Here are 6 films that contain sulfur with their electron affinity, band gap and ionisation energy. The values were calculated with PW91, using Quantum ESPRESSO. The structures were not relaxed with the same method. That step had been done with PBEsol beforehand.

| crystal | crystal structure | film | electron affinity (eV) | band gap (eV) | ionisation energy (eV) |
|---|---|---|---|---|---|
| RbAuS(100) | Cmcm | 16.5 Å | 2.3 | 1.9 | 4.211 |
| PbS(110) | rock salt | 12.5 Å | 3.5 | 1.1 | 4.559 |
| HgS(110) | zinc blende | 10.4 Å | 5.0 | 0.5 | 5.525 |
| SrS(001) | rock salt | 17.9 Å | 2.2 | 2.4 | 4.588 |
| Pb2SeS(11-20) | R-3m | 8.5 Å | 3.5 | 1.2 | 4.667 |
| MgZn2S3(11-20) | P3m1 | 7.7 Å | 3.4 | 2.7 | 6.176 |

The electron affinity ranges from 2.2 eV for SrS(001) up to 5.0 eV for HgS(110). The band gap and the electron affinity mostly move in opposite directions here, with a larger band gap usually meaning a smaller electron affinity. An example that does not fit is MgZn2S3(11-20), whose band gap of 2.7 eV is larger than the 1.9 eV of RbAuS(100), while its electron affinity, at 3.4 eV, is larger than the 2.3 eV of RbAuS(100).